**Calculated substitution energy, distance to the site's neighbours and maximum gap near the Fermi level for point defects in crystals that contain potassium**

For 17 point defects in crystals that contain potassium, substitution energy, distance to the site's neighbours and maximum gap near the Fermi level were calculated with r2SCAN, using VASP 6.6.1. The results are collected below.

```
crystal    crystal structure                      defect  substitution energy (eV)  mean distance to neighbours (Å)  max. gap near the Fermi level (eV)
KNa2BN2               I4/mmm  Zn-doped, cell of 30 atoms                     2.065                             2.11                                2.19
KS                     P-62m  Se-doped, cell of 36 atoms                     0.054                             2.28                                1.73
K2NaAlF6               Fm-3m  Ag-doped, cell of 40 atoms                     4.489                             2.31                                4.49
KHF2                  I4/mcm  Ca-doped, cell of 32 atoms                     1.184                             2.40                                7.58
K3NaCr2O8              P-3m1  Rb-doped, cell of 28 atoms                     0.092                             2.69                                3.07
KBe2BO3F2                R32  Ra-doped, cell of 36 atoms                     1.178                             2.78                                6.37
KGa3                    F222  Hg-doped, cell of 24 atoms                     0.321                             2.79                                0.24
KLaTi2O6              P4/mmm  Ba-doped, cell of 40 atoms                     4.244                             2.83                                2.44
KMgF3       cubic perovskite  Rb-doped, cell of 35 atoms                     0.208                             2.84                                8.34
KH                 rock salt  Rb-doped, cell of 32 atoms                     0.105                             2.91                                3.79
K2SiF6                 Fm-3m  Rb-doped, cell of 36 atoms                     0.031                             2.92                                8.58
K2ZrO3                  Pnma  Rb-doped, cell of 24 atoms                     0.103                             2.93                                4.34
KNa4Cl5                 R-3m  Cd-doped, cell of 30 atoms                     3.480                             2.96                                3.44
K3BaSe2Cl             P4/mmm  Te-doped, cell of 28 atoms                     3.040                             3.35                                1.59
KBr                CsCl type  Cl-doped, cell of 32 atoms                    -0.241                             3.39                                4.81
RbKIBr                P4/mmm  Se-doped, cell of 32 atoms                     2.437                             3.43                                3.25
K4CdAs2                 R-3m  Sr-doped, cell of 28 atoms                    -0.283                             3.71                                0.91
```

No crystal in the table exceeds the distance to the site's neighbours of Sr-doped K4CdAs2, 3.71 Å, and none falls below that of Zn-doped KNa2BN2, 2.11 Å. The table shows no clear relation between substitution energy and distance to the site's neighbours. Averaged over the 4 crystals that contain sodium, the distance to the site's neighbours is 2.52 Å. For the remaining crystals it is 2.97 Å.

Only neutral defects are considered, and the reference for exchanged atoms is the pure elements.